For 12 crystals of space group R3m that contain sulfur, the maximum zone-centre phonon frequency without LO shift, minimum optical phonon frequency and formation energy were calculated with LDA in SIESTA 5.4.2. The results are listed in the table below.

```
crystal,"max. phonon at Γ, no LO shift (cm⁻¹)",min. optical phonon at Γ (cm⁻¹),formation energy (eV/atom)
PbAs2Te2S2,230.4,-37,-0.09
Ga4TeSe2S,321.9,21,-0.51
In4TeSe2S,254.9,22,-0.47
Al4TeSe2S,466.3,22,-0.65
ZnHgS2,343.1,33,-0.58
Zn2HgS3,349.3,34,-0.61
InSbTe2S,213.0,57,-0.25
SbAsTe2S,218.4,57,-0.17
InSbS3,291.7,59,-0.54
CdPbTeS,189.4,70,-0.46
TaNb3S8,393.0,95,-1.35
Nb3ReS8,407.0,133,-1.28
```

Of the crystals listed, PbAs2Te2S2 has the highest formation energy, -0.09 eV/atom, and TaNb3S8 has the lowest, -1.35 eV/atom. In most of the table, where the maximum zone-centre phonon frequency without LO shift is higher, the formation energy is lower.

The tendency does not hold for PbAs2Te2S2 and CdPbTeS. The maximum zone-centre phonon frequency without LO shift of PbAs2Te2S2, 230.4 cm⁻¹, is higher than that of CdPbTeS, 189.4 cm⁻¹, but its formation energy, -0.09 eV/atom, is higher than the -0.46 eV/atom of CdPbTeS. In the same way, the formation energy of Al4TeSe2S (-0.65 eV/atom) is higher than that of TaNb3S8 (-1.35 eV/atom), even though Al4TeSe2S has the higher maximum zone-centre phonon frequency without LO shift of the two (466.3 cm⁻¹ and 393.0 cm⁻¹ respectively). Averaged over the 7 crystals that contain tellurium, the formation energy is -0.37 eV/atom, compared with -0.87 eV/atom for the rest. The members of the series Al4TeSe2S -0.65 eV/atom, Ga4TeSe2S -0.51 eV/atom, In4TeSe2S -0.47 eV/atom differ in a single element, taken from successive periods of one group. The formation energy grows from each member to the next. Where a phonon frequency in the table is negative, it is to be read as imaginary, and the structure is then not stable in this form. Such calculations leave open whether all these crystals can be made. Several of them exist only on paper.